Below are 20 crystals that contain oxygen. Their band gaps come from WC calculations run in GPAW. Structural relaxation was done first, with LDA, and the calculations here were run on the resulting structures. Unlike the other columns, the mean atomic mass comes from the formula, not from the calculations.

```
crystal     structure  band gap (eV)  mean atomic mass (u)
Si2N2O         Cmc2_1          5.115                  20.0
Li2CuO2          C2/c          0.000                  21.9
Sc2TiSiO7          Cm          4.107                  25.3
Li4TeSeO6          P1          3.144                  27.5
NaLiTaVO6          R3          2.201                  35.8
BaCaTi2O6      P4/mmm          1.873                  36.9
Sr2ZrTiO6       Fm-3m          2.505                  41.0
ZrO2           Pca2_1          3.904                  41.1
WMo2TeO12        Imm2          1.140                  43.5
HfGe3O8          C2/m          2.013                  43.7
ScTaO4          P-4m2          2.502                  48.3
Ba2ZrTiO6       Fm-3m          2.395                  51.0
Ba2ZrTiO6        Pmm2          2.380                  51.0
Ba2ZrTiO6        P4mm          1.883                  51.0
Ba2TiSnO6        Pmm2          2.320                  53.7
HfSn3O8          C2/m          1.931                  55.2
BaRu2PbO6        Imm2          0.000                  64.3
Ba3ZrHf2O9     P4/mmm          3.341                  66.9
Cs4WSO6            P3          2.290                  70.3
Cs4WTeO6           P3          2.196                  78.3
```

The band gap is almost equal for NaLiTaVO6 (2.201 eV) and Cs4WTeO6 (2.196 eV), but the mean atomic mass is 35.8 u for the first and 78.3 u for the second. Knowing the band gap of a crystal in this set says little about its mean atomic mass.